Each of the 12 silicon vacancies in this table comes with its defect formation energy and outward shift of the neighbours, as calculated with PET-OMat-S in UPET 0.3.1.

```json
[
  {"crystal": "Si5Ge7", "crystal structure": "Cm", "defect": "Si vacancy (site 4 of 5), cell of 35 atoms", "defect formation energy (eV)": 2.564, "mean outward shift of neighbours (Å)": -0.29},
  {"crystal": "HfTiTa2Si8", "crystal structure": "Pm", "defect": "Si vacancy (site 5 of 8), cell of 23 atoms", "defect formation energy (eV)": 0.323, "mean outward shift of neighbours (Å)": -0.05},
  {"crystal": "Si7C", "crystal structure": "Amm2", "defect": "Si vacancy (site 3 of 5), cell of 31 atoms", "defect formation energy (eV)": 2.139, "mean outward shift of neighbours (Å)": 0.61},
  {"crystal": "Si5C3", "crystal structure": "P-43m", "defect": "Si vacancy (next to 4 Si), cell of 31 atoms", "defect formation energy (eV)": 1.407, "mean outward shift of neighbours (Å)": -0.21},
  {"crystal": "Si7Ge4C3", "crystal structure": "R3m", "defect": "Si vacancy (site 4 of 7), cell of 41 atoms", "defect formation energy (eV)": 1.093, "mean outward shift of neighbours (Å)": -0.47},
  {"crystal": "Si5Ge", "crystal structure": "I-4m2", "defect": "Si vacancy (site 2 of 3), cell of 29 atoms", "defect formation energy (eV)": 3.645, "mean outward shift of neighbours (Å)": -0.27},
  {"crystal": "Si4Ge3C", "crystal structure": "P-43m", "defect": "Si vacancy, cell of 31 atoms", "defect formation energy (eV)": 1.275, "mean outward shift of neighbours (Å)": 0.41},
  {"crystal": "SiSnC2", "crystal structure": "P3m1", "defect": "Si vacancy, cell of 35 atoms", "defect formation energy (eV)": 6.646, "mean outward shift of neighbours (Å)": 0.30},
  {"crystal": "LaNi2Si", "crystal structure": "R-3m", "defect": "Si vacancy, cell of 31 atoms", "defect formation energy (eV)": 3.243, "mean outward shift of neighbours (Å)": -0.03},
  {"crystal": "CoNi3Si8", "crystal structure": "Cmmm", "defect": "Si vacancy (next to 2 Co, 2 Ni and 6 Si), cell of 23 atoms", "defect formation energy (eV)": 1.613, "mean outward shift of neighbours (Å)": -0.01},
  {"crystal": "BaSi2", "crystal structure": "P6/mmm", "defect": "Si vacancy, cell of 35 atoms", "defect formation energy (eV)": -0.133, "mean outward shift of neighbours (Å)": 0.04},
  {"crystal": "Si3Sn", "crystal structure": "R3m", "defect": "Si vacancy (next to 3 Si and 1 Sn), cell of 27 atoms", "defect formation energy (eV)": 1.715, "mean outward shift of neighbours (Å)": -0.46}
]
```

There is no clear trend linking defect formation energy and outward shift of the neighbours among these crystals. The Si vacancy in SiSnC2 has the highest defect formation energy in the table, at 6.646 eV, and the Si vacancy in BaSi2 the lowest, at -0.133 eV.

Defect energies here describe neutral defects, where atoms are exchanged with the pure elements.